# Crystals that contain lead: bulk modulus and formation energy

For 9 crystals that contain lead, we calculated the bulk modulus and formation energy with PBE, using the unnamed plane-wave code, and collect the results here.

| crystal | bulk modulus (GPa) | formation energy (eV/atom) |
|---|---|---|
| SnPb3O (Pm-3m) | 53 | −0.289 |
| Pb4TeSeSO (P2/m) | 37 | −0.502 |
| BaAu2PbO4 (C2/m) | 60 | −1.048 |
| Sn3PbO8 (Cmmm) | 154 | −1.399 |
| BaSrPb2O6 (P4/mmm) | 101 | −1.607 |
| NbPbO3 (cubic perovskite) | 178 | −1.974 |
| Ba2MoPbO6 (P4/mmm) | 84 | −2.019 |
| TaNbAl2Pb4O12 (I4/mmm) | 172 | −2.144 |
| Ba2TiPbO6 (P4/mmm) | 122 | −2.341 |

- Of all entries, SnPb3O has the highest formation energy, at −0.289 eV/atom, and Ba2TiPbO6 the lowest, at −2.341 eV/atom.
- Crystals with a higher formation energy tend to have a lower bulk modulus.
- Sn3PbO8 runs against this trend: its formation energy is higher than that of Ba2MoPbO6 (−1.399 eV/atom against −2.019 eV/atom), yet its bulk modulus, at 154 GPa, is higher than the 84 GPa of Ba2MoPbO6.
- Here too the tendency fails, for NbPbO3 and Ba2TiPbO6. NbPbO3 has the higher formation energy (−1.974 eV/atom against −2.341 eV/atom), and still its bulk modulus is higher (178 GPa against 122 GPa for Ba2TiPbO6).